# Films with (001) faces that contain nitrogen, with calculated surface energy, density of states near the Fermi level and work function

Listed below are 16 films with (001) faces that contain nitrogen. For each, the surface energy, density of states near the Fermi level and work function were calculated with PBE, using VASP.

| crystal | crystal structure | film | surface energy (J/m²) | DOS within 0.2 eV of the Fermi level (states/eV per atom) | work function (eV) |
|---|---|---|---|---|---|
| Nb5CN4(001) | I4/m | 6.6 Å | 1.4 | 0.636 | 3.22 |
| Ti3CN2(001) | Immm | 18.2 Å | 2.6 | 0.382 | 2.95 |
| Hf2TiN3(001) | Immm | 4.7 Å | 2.9 | 0.765 | 3.69 |
| ZrN(001) | rock salt | 4.6 Å | 1.4 | 0.491 | 2.58 |
| HfN(001) | rock salt | 11.4 Å | 1.4 | 0.307 | 2.28 |
| Fe2N(001) | Pbcn | 4.7 Å | 1.4 | 1.059 | 3.94 |
| Zr2HfN3(001) | Immm | 4.9 Å | 2.6 | 0.686 | 3.17 |
| ScN(001) | rock salt | 13.6 Å | 1.2 | 0.015 | 3.56 |
| Ti2NbN3(001) | I4/mmm | 12.9 Å | 1.3 | 0.486 | 3.20 |
| Zr3CN2(001) | Immm | 9.9 Å | 2.4 | 0.435 | 2.59 |
| ZrTi4N5(001) | Immm | 22.9 Å | 2.6 | 0.457 | 3.00 |
| HfVN2(001) | Pmmn | 10.2 Å | 2.3 | 0.530 | 3.65 |
| ScBN2(001) | C2/m | 4.9 Å | 0.4 | 0.151 | 4.52 |
| ZrHfN2(001) | Pmmn | 5.5 Å | 1.9 | 0.395 | 3.52 |
| TiNbN2(001) | I4_1/amd | 8.7 Å | 1.2 | 0.522 | 2.91 |
| Nb4N5(001) | I4/m | 6.4 Å | 1.2 | 0.357 | 3.11 |

The density of states near the Fermi level varies without a clear pattern when the crystals are compared by work function. The largest work function in the table belongs to ScBN2(001), at 4.52 eV. The smallest belongs to HfN(001), at 2.28 eV.